Crystals of space group Cmc2_1, formation energy, band gap and mean nearest-neighbour distance

For 6 crystals of space group Cmc2_1 I computed the formation energy, band gap and mean nearest-neighbour distance using WC as implemented in SIESTA 5.4.2. The values are collected below. The mean atomic mass is not a result of the calculations. It follows directly from the formula.

```
crystal  mean atomic mass (u)  formation energy (eV/atom)  band gap (eV)  mean nearest-neighbour distance (Å)
Ge3N2O3                    37                     -0.9102           0.84                                1.892
AlGa2N3                    35                     -1.0424           2.65                                1.914
Nb3N2O3                    44                     -2.0171           0.00                                1.972
Ti3N2O3                    27                     -2.6260           1.74                                1.924
Zr3N2O3                    44                     -2.8630           2.73                                2.076
Hf3N2O3                    76                     -2.9521           3.23                                2.055
```

There is a tendency for the band gap to be smaller in crystals whose formation energy is higher, but it does not hold for every pair. An exception I find is Ge3N2O3, whose formation energy (-0.9102 eV/atom) is higher than that of Nb3N2O3 (-2.0171 eV/atom) while its band gap (0.84 eV) is larger than that of Nb3N2O3 (0.00 eV). I find the band gap increasing at every step of the series Ti3N2O3 1.74 eV, Zr3N2O3 2.73 eV, Hf3N2O3 3.23 eV.